# Formation energy, density and volume per atom across crystals of space group Cmmm

PBEsol calculations in Quantum ESPRESSO 7.5 gave the formation energy, density and volume per atom listed here for 8 crystals of space group Cmmm. The mean atomic mass column is derived from the formula, not computed.

```
crystal      formation energy (eV/atom)  mean atomic mass (u)  density (g/cm³)  volume per atom (Å³)
Hf3TiB4                          -0.384                  78.3            9.865                 13.18
Al6Ni2CuPt3                      -0.728                  77.3            9.658                 13.30
HfTiC                            -0.688                  79.5            9.167                 14.39
AlGaIn2N4                        -0.151                  47.8            7.173                 11.06
BaSrZr2O6                        -3.356                  50.3            5.878                 14.22
Y2MgNiAg                         -0.356                  73.7            5.692                 21.51
Cr2AlB2                          -0.506                  30.5            5.482                  9.24
TiCO4                            -1.084                  20.6            4.225                  8.11
```

In most cases, a crystal with a higher mean atomic mass also has a larger volume per atom. Compare Hf3TiB4 and BaSrZr2O6: the mean atomic mass of Hf3TiB4 is higher (78.3 u against 50.3 u), but its volume per atom is smaller (13.18 Å³ against 14.22 Å³).